### Films that contain iridium: mean nearest-neighbour distance and surface energy

Here we compare 8 films that contain iridium by their mean nearest-neighbour distance and surface energy. All values come from calculations with PET-OMat-S in UPET 0.3.1.

| crystal | crystal structure | film | mean nearest-neighbour distance (Å) | surface energy (J/m²) |
|---|---|---|---|---|
| PdIr(10-11) | R-3m | 7.1 Å | 2.6606 | 1.85 |
| IrRuSi4(11-20) | R-3m | 5.7 Å | 2.4074 | 1.26 |
| AlIr2Si2(10-10) | P-3m1 | 3.6 Å | 2.3648 | 1.83 |
| GaIr(110) | CsCl type | 4.3 Å | 2.6546 | 1.41 |
| Mn3Ir(10-10) | P6_3/mmc | 13.3 Å | 2.4393 | 2.73 |
| Ir2P(111) | antifluorite | 12.9 Å | 2.3998 | 1.92 |
| ZrIr3(111) | Cu3Au type | 9.2 Å | 2.7463 | 2.12 |
| Zr2Ir(101) | I4/mcm | 4.3 Å | 2.5876 | 1.62 |

The mean nearest-neighbour distance ranges from 2.3648 Å for AlIr2Si2(10-10) to 2.7463 Å for ZrIr3(111). The mean nearest-neighbour distance does not follow the surface energy in any clear way here.